**Table of band gap, electron affinity and ionisation energy for sheets that contain tellurium**

This entry collects band gap, electron affinity and ionisation energy of 7 sheets that contain tellurium, each obtained with r2SCAN in GPAW. The geometries were relaxed with PBE prior to these calculations.

| crystal | band gap (eV) | electron affinity (eV) | ionisation energy (eV) |
|---|---|---|---|
| ZrHf2TeS5 | 0.4 | 5.021 | 5.381 |
| VRhSn2Te6 | 0.2 | 4.823 | 5.017 |
| TiTeSe | 0.5 | 5.332 | 5.788 |
| VTe2 | 0.4 | 4.885 | 5.238 |
| Sb2Te2S | 0.9 | 4.228 | 5.176 |
| Ga3TeSe2 | 2.2 | 3.698 | 5.859 |
| Hf6TeSeS10 | 1.0 | 5.004 | 5.980 |

The band gap tends to follow the ionisation energy: a higher ionisation energy usually comes with a larger band gap. The tendency does not hold for ZrHf2TeS5 and Sb2Te2S. With a higher ionisation energy (5.381 eV against 5.176 eV), ZrHf2TeS5 still has a smaller band gap (0.4 eV against 0.9 eV). The mean band gap is 1.2 eV for the 3 crystals that contain selenium and 0.5 eV for all others. The band gap of Ga3TeSe2, 2.2 eV, is the largest band gap listed, while that of VRhSn2Te6, 0.2 eV, is the smallest band gap.